**Calculated defect formation energy, outward shift of the neighbours and maximum shift of a host atom of point defects in crystals that contain germanium**

Here we collect the defect formation energy, outward shift of the neighbours and maximum shift of a host atom of 12 point defects in crystals that contain germanium. The values come from calculations with MACE-MPA-0, run in MACE 0.3.16.

```
crystal,crystal structure,defect,defect formation energy (eV),mean outward shift of neighbours (Å),max. shift of a host atom (Å)
Co4Si3Ge,R3,"Si-on-Ge antisite, cell of 32 atoms",-0.892,0.0,0.0
MgZnGe2O6,R3,"Ge-on-Zn antisite, cell of 40 atoms",1.826,0.0,0.1
GeC,P3m1,"Ge vacancy (site 3 of 5), cell of 29 atoms",5.337,0.3,0.3
CrGeTe3,–,"Te-on-Cr antisite, sheet, cell of 30 atoms",1.176,0.3,0.3
Sr2Al2GaGe,Pmm2,"Al vacancy (next to 2 Ga and 1 Ge), cell of 23 atoms",1.112,0.0,0.1
Zr3GeO8,I-42m,"Zr vacancy (8-fold site), cell of 47 atoms",15.943,0.2,0.3
Si3Ge,R3m,"Si vacancy (next to 4 Si), cell of 27 atoms",2.162,-0.6,2.1
Ga3Ge2,R-3m,"Ga vacancy (next to 6 Ga and 6 Ge), cell of 34 atoms",0.099,-0.1,0.2
NiRuGe4,R-3m,"Ru-on-Ni antisite, cell of 24 atoms",0.266,0.0,0.1
Cu3Ge,P6_3/mmc,"Ge vacancy, cell of 23 atoms",1.010,0.0,0.0
Si2GeSn,P-4m2,"Ge-on-Si antisite, cell of 32 atoms",-0.143,0.0,0.0
Cr2SiGeSe6,–,"Cr vacancy, sheet, cell of 29 atoms",2.191,0.2,0.2
```

In most cases, a larger maximum shift of a host atom comes with a higher defect formation energy. The Te-on-Cr antisite in CrGeTe3 and the Cr vacancy in Cr2SiGeSe6 break the pattern. The maximum shift of a host atom is 0.3 Å for the Te-on-Cr antisite in CrGeTe3 and 0.2 Å for the Cr vacancy in Cr2SiGeSe6. The defect formation energy is 1.176 eV for the Te-on-Cr antisite in CrGeTe3 and 2.191 eV for the Cr vacancy in Cr2SiGeSe6, so that of the Te-on-Cr antisite in CrGeTe3 is lower. The Ga vacancy in Ga3Ge2 and the Ge-on-Zn antisite in MgZnGe2O6 are another exception. The Ga vacancy in Ga3Ge2 has the larger maximum shift of a host atom, with 0.2 Å against 0.1 Å. Yet its defect formation energy is lower than that of the Ge-on-Zn antisite in MgZnGe2O6, with 0.099 eV against 1.826 eV. The Zr vacancy in Zr3GeO8 has the highest defect formation energy in the table, 15.943 eV. The Si-on-Ge antisite in Co4Si3Ge has the lowest, -0.892 eV.